So far, 12 crystals of space group Amm2 have been calculated with TPSS in VASP 6.6.1, and their densities of states near the Fermi level are listed in the table. All structures come from an earlier relaxation with PBE. The column of mean atomic masses follows from each formula and needs no calculation.

| crystal | mean atomic mass (u) | DOS within 0.2 eV of the Fermi level (states/eV per atom) |
|---|---|---|
| BeHg2 | 137 | 0.29 |
| Sr2Zr2Bi3Cl3 | 109 | 0.29 |
| BeCd2 | 78 | 0.26 |
| CoNiCu4Sn2 | 76 | 0.56 |
| Zr2VRu3Si3 | 69 | 0.60 |
| Fe5NiGeSn | 66 | 0.61 |
| Mn5NiGeSn | 66 | 0.78 |
| SrSnS3 | 61 | 0.23 |
| TiWSi4 | 57 | 0.56 |
| Zn2Be | 47 | 0.20 |
| TiNbSi4 | 42 | 0.43 |
| TiVSi4 | 35 | 0.51 |

In this table, mean atomic mass and density of states near the Fermi level show no clear relation to each other. Ranked by density of states near the Fermi level, Mn5NiGeSn stands at the top with 0.78 states/eV per atom and Zn2Be at the bottom with 0.20 states/eV per atom. The 3 crystals that contain nickel have a mean density of states near the Fermi level of 0.65 states/eV per atom, and the others one of 0.37 states/eV per atom.

From calculations of this kind alone, it cannot be said whether every one of these crystals can be made. Some exist only on paper.